The table below lists the density of states near the Fermi level and bulk modulus of 16 crystals of two elements, as calculated with HSE06 in the unnamed code.

```
crystal,DOS within 0.2 eV of the Fermi level (states/eV per atom),bulk modulus (GPa)
V2Ga (I4/mmm),0.48,174.6
NiMo3 (Pm-3n),0.76,275.9
Zn2Si (antifluorite),0.17,76.1
NbGe2 (I4/mmm),0.25,159.0
CoGe2 (I4/mcm),0.26,162.7
Mn2Al (I4/mmm),0.79,211.6
Zn2Ge (antifluorite),0.16,67.6
V7Co (I4/mmm),0.61,221.0
In2Rh (P4/mmm),0.38,108.8
V2Co (I4/mcm),0.70,236.2
Cu2Ir (CdI2 type),0.51,205.1
AuSi (NiAs type),0.31,114.0
Nb4W5 (P-3m1),0.50,259.1
Au4W (I4/m),0.70,188.5
GaSb (rock salt),0.51,63.4
Ni4W (I4/m),0.52,257.4
```

A tendency is apparent: where the bulk modulus is higher, the density of states near the Fermi level is usually higher as well. One exception is CoGe2, compared with GaSb. Although the bulk modulus of CoGe2 is higher (162.7 GPa against 63.4 GPa), its density of states near the Fermi level (0.26 states/eV per atom) is lower than that of GaSb (0.51 states/eV per atom).